# Calculated minimum direct gap, effective electron mass and volume per atom of crystals that contain zinc

For 19 crystals that contain zinc, the minimum direct gap, effective electron mass and volume per atom given below were obtained from PBEsol calculations carried out in VASP.

```
crystal              minimum direct gap (eV)  electron mass (mₑ)  volume per atom (Å³)
Mg2ZnO3 (I4/mmm)                         3.3                0.29                 9.482
Mg6ZnCdO8 (P4/mmm)                       3.2                0.27                10.031
Zn4Ga2O7 (P6_3/mmc)                      0.9                0.17                11.234
Zn2GaAgO4 (P2/m)                         0.9                0.41                11.264
ZnCdS2O8 (Amm2)                          3.7                0.43                11.842
MgZnO2 (Pmc2_1)                          2.0                0.27                11.855
VZn2AsO7 (C2/m)                          2.5                2.58                11.964
Zn3AgSbO6 (R-3c)                         0.4                0.25                12.353
Ca3ZnO4 (Cmmm)                           3.0                0.34                12.605
Zn2SbAsO7 (C2/m)                         1.7                0.26                12.740
Mg3Zn2S5 (I4/mmm)                        1.3                0.60                16.757
Zn4CdS5 (R3m)                            1.5                0.16                20.279
Zn3Cd2S5 (R3m)                           1.4                0.15                21.366
Na2ZnSe2 (Ibam)                          1.8                0.18                23.302
Zn2HgSe3 (Imm2)                          0.3                0.04                24.369
Zn4Te3S (Cm)                             0.6                0.12                25.639
Zn2AlAuTe4 (I-42m)                       0.7                0.06                28.707
Zn5HgTe6 (P3m1)                          0.5                0.06                28.991
Cs2ZnPbBr6 (P4/mmm)                      1.8                0.35                35.080
```

Among these crystals, VZn2AsO7 has the largest effective electron mass (2.58 mₑ) and Zn2HgSe3 the smallest effective electron mass (0.04 mₑ). A larger minimum direct gap is, for most entries, accompanied by a larger effective electron mass. One exception concerns Mg6ZnCdO8 and Mg3Zn2S5. The minimum direct gap is larger for Mg6ZnCdO8 (3.2 eV) than for Mg3Zn2S5 (1.3 eV), whereas the effective electron mass is smaller for Mg6ZnCdO8 (0.27 mₑ) than for Mg3Zn2S5 (0.60 mₑ).